## Mean nearest-neighbour distance and surface energy of films with (001) faces

In this exercise we look at 10 films with (001) faces. Their mean nearest-neighbour distance and surface energy were calculated with EAM, using LAMMPS, and are listed in the table.

| crystal | crystal structure | film | mean nearest-neighbour distance (Å) | surface energy (J/m²) |
|---|---|---|---|---|
| Fe3Ni2(001) | C2/m | 11.0 Å | 2.441 | 1.938 |
| Fe3Co2(001) | I4/mmm | 21.1 Å | 2.453 | 1.814 |
| TaNi3(001) | Pmmn | 13.5 Å | 2.481 | 2.720 |
| Ni2Cu3(001) | C2/m | 3.9 Å | 2.493 | 2.903 |
| Pd(001) | fcc | 13.7 Å | 2.725 | 1.628 |
| TiMo2(001) | Fmmm | 19.7 Å | 2.730 | 2.294 |
| Ag3Au(001) | Pmmn | 5.0 Å | 2.764 | 1.010 |
| AgAu4(001) | C2/m | 12.3 Å | 2.775 | 1.276 |
| Al(001) | fcc | 10.1 Å | 2.830 | 0.943 |
| Ag(001) | fcc | 10.4 Å | 2.870 | 0.702 |

In most cases, a crystal with a larger mean nearest-neighbour distance has a lower surface energy. Ni2Cu3(001) goes against this tendency. Its mean nearest-neighbour distance is larger than that of Fe3Ni2(001) (2.493 Å against 2.441 Å), yet its surface energy, 2.903 J/m², is higher than the 1.938 J/m² of Fe3Ni2(001). A mean surface energy of 2.520 J/m² is found for the 3 crystals that contain nickel, and one of 1.381 J/m² for the others.